### Computed mean nearest-neighbour distance, surface energy, electron affinity and band gap for films that contain sulfur

In the following table, 19 films that contain sulfur are compared by their mean nearest-neighbour distance, surface energy, electron affinity and band gap, as calculated with PBE in the unnamed code.

\begin{tabular}{lrrrrrr}
\hline
crystal & crystal structure & film & mean nearest-neighbour distance (Å) & surface energy (J/m²) & electron affinity (eV) & band gap (eV) \\
\hline
La4S3N2(100) & Pnnm & 10.2 Å & 2.526 & 0.86 & 3.212 & 1.081 \\
Pb5Se3S2(110) & C2/m & 4.1 Å & 2.734 & 0.35 & 3.790 & 0.767 \\
NaLuSeS(100) & I4\_1md & 11.2 Å & 2.707 & 0.31 & 2.830 & 2.303 \\
CdHgS2(11-20) & R3m & 8.4 Å & 2.505 & 0.25 & 4.683 & 1.136 \\
Zn3CdSe2S2(11-20) & P3m1 & 8.0 Å & 2.382 & 0.23 & 3.966 & 1.914 \\
Ag2S(100) & Cmcm & 6.9 Å & 2.410 & 0.26 & 3.875 & 1.412 \\
ZnS(10-10) & P6\_3mc & 4.4 Å & 2.199 & 0.73 & 4.218 & 0.747 \\
ZnBe3Te2S2(11-20) & R3m & 5.8 Å & 2.210 & 0.35 & 4.064 & 1.567 \\
BaS(110) & rock salt & 6.8 Å & 3.134 & 0.72 & 2.250 & 1.237 \\
KBiS2(11-20) & R-3m & 10.4 Å & 2.837 & 0.42 & 3.151 & 1.239 \\
SrLiSbS3(001) & P2\_1/c & 12.1 Å & 2.535 & 0.29 & 3.171 & 1.840 \\
MgCd4Te4S(010) & Cm & 4.6 Å & 2.659 & 0.19 & 3.498 & 2.136 \\
Mg2Hg2SeS3(11-20) & R3m & 6.3 Å & 2.455 & 0.35 & 4.194 & 1.683 \\
Li3PSe2S2(100) & P-42\_1m & 15.4 Å & 2.271 & 0.21 & 4.059 & 1.857 \\
KYS2(11-20) & R-3m & 4.1 Å & 2.739 & 0.48 & 2.305 & 3.030 \\
Nb2S5(100) & C2 & 19.5 Å & 2.289 & 0.12 & 5.633 & 0.653 \\
CdPbSeS(11-20) & R3m & 6.3 Å & 2.581 & 0.27 & 3.717 & 1.655 \\
Sn4PbTe2S3(11-20) & R3m & 6.5 Å & 2.697 & 0.30 & 3.885 & 0.513 \\
SnPbTeS(11-20) & R3m & 6.6 Å & 2.742 & 0.33 & 3.979 & 0.466 \\
\hline
\end{tabular}

Among these crystals, Nb2S5(100) shows the largest electron affinity (5.633 eV), while BaS(110) shows the smallest (2.250 eV). Crystals with a larger mean nearest-neighbour distance generally have a smaller electron affinity.

Against this tendency, the electron affinity of SnPbTeS(11-20) is larger than that of La4S3N2(100), 3.979 eV as opposed to 3.212 eV, even though SnPbTeS(11-20) has the larger mean nearest-neighbour distance of the two (2.742 Å as opposed to 2.526 Å). The electron affinity of La4S3N2(100) is 3.212 eV, that of CdHgS2(11-20) is 4.683 eV, even though their mean nearest-neighbour distance is nearly identical (2.526 Å and 2.505 Å).